**The density and maximum atomic spin moment of crystals that contain silver**

The table summarizes PBEsol results from the unnamed code for the density and maximum atomic spin moment of 9 crystals that contain silver.

| crystal | density (g/cm³) | max. spin moment of an atom (μB) |
|---|---|---|
| CuAg2Rh (P4/mmm) | 10.92 | 0.36 |
| Nb2Co2CuAg (Pmma) | 9.53 | 0.46 |
| TiAg3 (P6_3/mmc) | 9.26 | 0.67 |
| CoCu2Ag (I4/mmm) | 9.75 | 1.47 |
| CoNiCu4Ag2 (P4/nmm) | 9.79 | 1.48 |
| NaCr2AgF8 (Immm) | 3.93 | 2.32 |
| Fe3Ag3Sb2 (P4mm) | 9.49 | 2.50 |
| GaFe2AgTe4 (Aem2) | 6.03 | 2.86 |
| GaFe2AgTe4 (C2) | 6.03 | 2.88 |

The density spans from 3.93 g/cm³ for NaCr2AgF8 up to 10.92 g/cm³ for CuAg2Rh. In this set the density and the maximum atomic spin moment pull in opposite directions: where the density is higher, the maximum atomic spin moment is mostly smaller.

Still, there are departures from the trend, such as CoNiCu4Ag2 and Nb2Co2CuAg. Here CoNiCu4Ag2 has the higher density, at 9.79 g/cm³ against 9.53 g/cm³, while its maximum atomic spin moment is larger, at 1.48 μB against 0.46 μB. With a density of 9.53 g/cm³ for Nb2Co2CuAg and 9.49 g/cm³ for Fe3Ag3Sb2, the two are almost alike in this respect, but their maximum atomic spin moment is quite different: 0.46 μB against 2.50 μB.